Worked example on crystals that contain phosphorus: elastic constant C44 and Debye temperature

The values in the table were not taken from experiment but calculated with PET-OMat-S in UPET: they gave the elastic constant C44 and Debye temperature of 10 crystals that contain phosphorus.

```json
[
  {"crystal": "CdP2O6", "structure": "P-31m", "C44 (GPa)": 40.43, "elastic Debye temperature (K)": 611.5},
  {"crystal": "Al5As3P2", "structure": "I-4m2", "C44 (GPa)": 53.80, "elastic Debye temperature (K)": 430.0},
  {"crystal": "CdPbP2", "structure": "I-42d", "C44 (GPa)": 29.67, "elastic Debye temperature (K)": 211.7},
  {"crystal": "Cs2HfPCl", "structure": "P-6m2", "C44 (GPa)": 4.26, "elastic Debye temperature (K)": 122.0},
  {"crystal": "AlGa4P4N", "structure": "R3m", "C44 (GPa)": 43.16, "elastic Debye temperature (K)": 430.2},
  {"crystal": "Al3Ga3As2PN3", "structure": "P31m", "C44 (GPa)": 40.77, "elastic Debye temperature (K)": 426.0},
  {"crystal": "Al3AsP2", "structure": "P3m1", "C44 (GPa)": 38.94, "elastic Debye temperature (K)": 474.1},
  {"crystal": "MgCuP", "structure": "P6_3/mmc", "C44 (GPa)": 14.50, "elastic Debye temperature (K)": 341.4},
  {"crystal": "AlGaInP3", "structure": "P6_3mc", "C44 (GPa)": 34.09, "elastic Debye temperature (K)": 382.8},
  {"crystal": "Sr3PCl3", "structure": "Pm-3m", "C44 (GPa)": 15.97, "elastic Debye temperature (K)": 283.3}
]
```

The elastic constant C44 was highest for Al5As3P2 and lowest for Cs2HfPCl, with values of 53.80 GPa and 4.26 GPa. As a rule, though not without exceptions, the crystals with the higher elastic constant C44 were also those with the higher Debye temperature. For Al5As3P2 compared with CdP2O6, the tendency was reversed. The elastic constant C44 was 53.80 GPa against 40.43 GPa, while the Debye temperature was 430.0 K against 611.5 K, so Al5As3P2 had the higher elastic constant C44 and still the lower Debye temperature. Averaged over the 5 crystals that contain aluminium, the elastic constant C44 was 42.15 GPa. The remaining crystals averaged 20.97 GPa.

Calculations of this kind did not show whether all of these crystals can be made, and some of them exist only on paper.